The table lists the gap between filled and empty levels and maximum shift of a host atom of 11 point defects in crystals that contain sulfur, calculated with PBE+D3(BJ) in the unnamed plane-wave code.

```
crystal,crystal structure,defect,gap between filled and empty levels (eV),max. shift of a host atom (Å)
Ga3InSeS3,P3m1,"In-on-Ga antisite (site 1 of 3), cell of 32 atoms",1.101,0.16
WMoS4,Pm,"W-on-Mo antisite, cell of 36 atoms",0.916,0.01
WS2,R3m,"S interstitial, cell of 37 atoms",0.794,0.81
PtSnSe2S2,Pm,"Se vacancy (next to 1 Pt and 2 Sn), cell of 23 atoms",0.529,0.82
ZrTiSe2S2,P3m1,"Zr vacancy, cell of 23 atoms",0.174,1.02
GaTlSeS,P3m1,"Se vacancy (next to 3 Tl), cell of 31 atoms",0.163,1.01
Sn2SeS3,Cm,"S vacancy (site 2 of 3), +0.75% biaxial strain in the (100) plane, cell of 35 atoms",0.081,0.58
Bi4Te3S3,P2/m,"Bi-on-Te antisite (6-fold site), cell of 30 atoms",0.000,0.07
Mo2Se3S,P3m1,"Se-on-Mo antisite (next to 3 S and 3 Se), cell of 24 atoms",0.000,0.19
GaS,R-3m,"Ga vacancy, +2.4% biaxial strain in the (0001) plane, cell of 51 atoms",0.000,1.20
BiSbS3,P2_1/m,"S-on-Sb antisite, cell of 30 atoms",0.000,0.44
```

The extremes of the maximum shift of a host atom were 1.20 Å for the Ga vacancy in GaS and 0.01 Å for the W-on-Mo antisite in WMoS4. The values gave no indication of a clear link between the gap between filled and empty levels and the maximum shift of a host atom.